# Crystals of space group R3m: minimum optical phonon frequency, band gap and mean nearest-neighbour distance

The table lists minimum optical phonon frequency, band gap and mean nearest-neighbour distance for 21 crystals of space group R3m, calculated with PBEsol in Quantum ESPRESSO.

| crystal | min. optical phonon at Γ (cm⁻¹) | band gap (eV) | mean nearest-neighbour distance (Å) |
|---|---|---|---|
| RbClO3 | 73 | 5.092 | 1.808 |
| KBrO3 | 100 | 3.457 | 1.918 |
| TiSiC2 | 164 | 1.224 | 1.927 |
| MgCdO2 | 86 | 0.726 | 2.024 |
| AlB4Sb4N | 46 | 0.000 | 2.087 |
| TiNbC | 220 | 0.000 | 2.118 |
| GaInSbN | 57 | 0.000 | 2.181 |
| HfNbC | 160 | 0.000 | 2.195 |
| AlBBiAs | 65 | 0.270 | 2.247 |
| In2CS | 66 | 0.000 | 2.266 |
| Al5As4P | 52 | 1.270 | 2.429 |
| Li2ZnCdP2 | 78 | 0.965 | 2.484 |
| ZnCdSe2 | 41 | 0.601 | 2.490 |
| MgCd3SeS3 | 48 | 1.322 | 2.496 |
| AlHgSbSe | 29 | 0.000 | 2.546 |
| In7As6P | 25 | 0.000 | 2.615 |
| In4SbAs2P | 29 | 0.000 | 2.626 |
| CsGeCl3 | 43 | 1.192 | 2.690 |
| GaInSb2 | 34 | 0.000 | 2.694 |
| HgCdTe2 | 23 | 0.000 | 2.819 |
| Ba2AuN | 55 | 0.814 | 2.894 |

Crystals with a higher minimum optical phonon frequency tend to have a smaller mean nearest-neighbour distance, though not in every case. The tendency does not hold for Li2ZnCdP2 and AlB4Sb4N. Although the minimum optical phonon frequency of Li2ZnCdP2 is higher (78 cm⁻¹ compared with 46 cm⁻¹), its mean nearest-neighbour distance of 2.484 Å is larger than the 2.087 Å of AlB4Sb4N. Among the 4 crystals that contain carbon, the minimum optical phonon frequency averages 152 cm⁻¹. For the remaining crystals, the average is 52 cm⁻¹. The minimum optical phonon frequency ranges from 23 cm⁻¹ for HgCdTe2 to 220 cm⁻¹ for TiNbC.